Table of gap between filled and empty levels and defect formation energy for point defects in crystals that contain beryllium

For 16 point defects in crystals that contain beryllium, gap between filled and empty levels and defect formation energy were computed at the PBEsol level with Quantum ESPRESSO 7.5, as listed below.

| crystal | crystal structure | defect | gap between filled and empty levels (eV) | defect formation energy (eV) |
|---|---|---|---|---|
| BeO | wurtzite | O vacancy, cell of 35 atoms | 4.7 | 1.853 |
| ZnBe3O4 | I-42m | Zn-on-Be antisite (site 2 of 2), +0.5% biaxial strain in the (001) plane, cell of 32 atoms | 4.0 | 3.003 |
| CsBe2BO3F2 | R32 | Be interstitial, cell of 37 atoms | 2.5 | 3.309 |
| Na2Be3S4 | P-6m2 | S vacancy (3-fold site), cell of 26 atoms | 1.8 | 5.232 |
| Be4CdSe2S3 | R3m | O interstitial, cell of 31 atoms | 1.4 | −0.917 |
| ZnBe2Cd3Te6 | P1 | Zn-on-Be antisite (site 2 of 2), cell of 36 atoms | 1.3 | −0.170 |
| Zn2BeS3 | P3m1 | Be interstitial, cell of 25 atoms | 1.0 | 3.377 |
| BeSO4 | I-4 | Be vacancy, cell of 29 atoms | 0.4 | 9.305 |
| Be3CdSe3S | R3m | Cd-on-S antisite, cell of 32 atoms | 0.3 | 4.877 |
| BeSe | wurtzite | Be vacancy, −3% biaxial strain in the (0001) plane, cell of 35 atoms | 0.0 | 1.575 |
| Zn3BeSeS3 | P3m1 | Zn vacancy (site 2 of 3), cell of 31 atoms | 0.0 | 3.488 |
| Be2Hg5Te7 | R3m | Te vacancy (site 1 of 7), cell of 41 atoms | 0.0 | 1.274 |
| MgZn2BeS4 | R3m | Zn vacancy (site 1 of 2), cell of 31 atoms | 0.0 | 4.112 |
| NaBeSb | P6_3/mmc | Sb-on-Be antisite, −1.6% biaxial strain in the (0001) plane, cell of 24 atoms | 0.0 | 1.585 |
| ZnBeSe2 | P3m1 | Zn vacancy, cell of 35 atoms | 0.0 | 2.819 |
| BeCdSeS | Pmm2 | Cu interstitial, cell of 33 atoms | 0.0 | 2.653 |

No clear relation between gap between filled and empty levels and defect formation energy appears in this table. Mean gap between filled and empty levels: 2.9 eV for the 4 entries that contain oxygen, 0.5 eV for the rest.

The defects carry no charge. Each energy assumes atoms are exchanged with the pure elements.